Using WC in ABINIT 10.8.3, we obtain the band gaps of 14 crystals that contain silicon. The table below lists the results. For the structures, we rely on a prior relaxation with PBE. We take the mean atomic mass directly from the formula rather than from the calculations.

| crystal | band gap (eV) | mean atomic mass (u) |
|---|---|---|
| TiSi3O8 (C2) | 4.359 | 22 |
| TiSiO4 (Cmmm) | 1.051 | 23 |
| SiGeO4 (Cmmm) | 2.622 | 27 |
| Si3SnO8 (C2) | 3.448 | 28 |
| Si9SnC2 (P3) | 0.569 | 33 |
| CoSi2 (P6/mmm) | 0.000 | 38 |
| CoSi2 (I4/mmm) | 0.000 | 38 |
| Si3Ge (C2/m) | 0.433 | 39 |
| CoSi (zinc blende) | 0.000 | 44 |
| HfSiO4 (Cmmm) | 1.748 | 45 |
| SiGe (zinc blende) | 0.515 | 50 |
| HfTa2WSi4 (Pm) | 0.000 | 105 |
| ZrPtSi (Pnma) | 0.000 | 105 |
| Pt2Ir2Si3Ge (Pm) | 0.000 | 116 |

In most cases, a crystal with a larger band gap has a lower mean atomic mass. The tendency does not hold for SiGe and CoSi2 (P6/mmm). With 0.515 eV against 0.000 eV, SiGe has the larger band gap, yet its mean atomic mass is higher: 50 u against 38 u. The mean band gap is 2.646 eV among the 5 crystals that contain oxygen and 0.169 eV among the others.